## Point defects in crystals that contain tantalum compared by change in volume per atom, gap between filled and empty levels and distance to the site's neighbours

We calculated the change in volume per atom, gap between filled and empty levels and distance to the site's neighbours of 7 point defects in crystals that contain tantalum with r2SCAN, running the calculations in the unnamed plane-wave code. The table gathers the results.

```
crystal    crystal structure                      defect  change in volume (%)  gap between filled and empty levels (eV)  mean distance to neighbours (Å)
Ta2NiO6             P4_2/mnm  Cu-doped, cell of 36 atoms                  0.27                                       0.8                            2.096
Ba2TaAlO6              Fm-3m  Cd-doped, cell of 40 atoms                  3.94                                       0.0                            2.126
Sr2TaAlO6              Fm-3m                     8.33% S                  8.97                                       3.2                            2.389
TaBiO4                   P-1   S-doped, cell of 24 atoms                  3.88                                       2.7                            2.448
YTaO4                   P2/c                    12.5% Se                 17.72                                       3.4                            2.495
Ta3S5                     P1  Cl-doped, cell of 32 atoms                  0.28                                       0.0                            2.529
LaTaO4                Cmc2_1                    6.25% Se                  5.22                                       2.8                            2.550
```

In this table, gap between filled and empty levels and change in volume per atom tend to move in the same direction, with a larger gap between filled and empty levels in most cases pairing with a larger change in volume per atom. Not every pair follows this rule. Cu-doped Ta2NiO6 has a larger gap between filled and empty levels than Cd-doped Ba2TaAlO6 (0.8 eV against 0.0 eV), yet its change in volume per atom is smaller: 0.27 % against 3.94 %.